### Elastic constant C11, Poisson's ratio, Debye temperature and Young's modulus of crystals of space group P-6m2

Here I have collected elastic constant C11, Poisson's ratio, Debye temperature and Young's modulus for 13 crystals of space group P-6m2. All values were calculated with PBEsol, using the unnamed plane-wave code.

```
crystal     C11 (GPa)  Poisson's ratio  elastic Debye temperature (K)  Young's modulus (GPa)
TaV2N3            650            0.203                            810                    627
Ti4AlSiN2         314            0.223                            732                    297
Zr2Ta2VN5         537            0.239                            640                    467
Mo2BAs            350            0.259                            558                    348
TiNb2CN2          534            0.263                            729                    424
BaBi               45            0.294                            135                     35
RbGe2AsBr2         48            0.300                            207                     43
W3MoN4            671            0.312                            527                    446
ScAlIn2O6         275            0.323                            524                    189
TaNi6Si4          310            0.328                            470                    226
Sc2GaInO6         272            0.338                            519                    173
Ni3Cu3Sn2         225            0.340                            348                    154
InAu2Sn           107            0.386                            165                     62
```

The Poisson's ratio is highest for InAu2Sn, with 0.386, and lowest for TaV2N3, with 0.203. On the whole, the Poisson's ratio falls as the Debye temperature rises: where the Debye temperature is higher, the Poisson's ratio is mostly lower. For Sc2GaInO6 and BaBi the order is different: Sc2GaInO6 has the higher Debye temperature (519 K versus 135 K), while its Poisson's ratio (0.338) is higher than that of BaBi (0.294). Averaged over the 5 crystals that contain nitrogen, the Poisson's ratio is 0.248. For the rest it is 0.321.